The table below gives calculated values of the density, band gap and effective electron mass for 9 crystals that contain cadmium. All calculations used r2SCAN as implemented in the unnamed plane-wave code.

```
crystal,structure,density (g/cm³),band gap (eV),electron mass (mₑ)
ZnCd8Hg3Se10S2,P1,6.0,0.7,0.07
MnCd3Te4,P-43m,5.5,1.1,0.09
MgCd2HgSe4,I-42m,5.6,1.1,0.11
Mg3Zn2CdTe6,P31m,4.6,1.8,0.14
MgZnCd2O4,Amm2,5.7,0.8,0.17
MgCdS2,P3m1,3.5,2.5,0.22
Cd2AgCCl,Imma,6.8,1.4,0.25
Mg4ZnCd2O7,Cm,5.6,1.9,0.28
CdSi2SnO7,C2,5.1,3.6,0.38
```

At 6.8 g/cm³, the density of Cd2AgCCl is the highest in the table. That of MgCdS2, 3.5 g/cm³, is the lowest. There is a clear tendency for the density to be lower in crystals whose band gap is larger. For Cd2AgCCl and MgZnCd2O4, the trend does not hold: the band gap is 1.4 eV for Cd2AgCCl and 0.8 eV for MgZnCd2O4, whereas the density is 6.8 g/cm³ and 5.7 g/cm³, respectively, so the density of Cd2AgCCl is higher.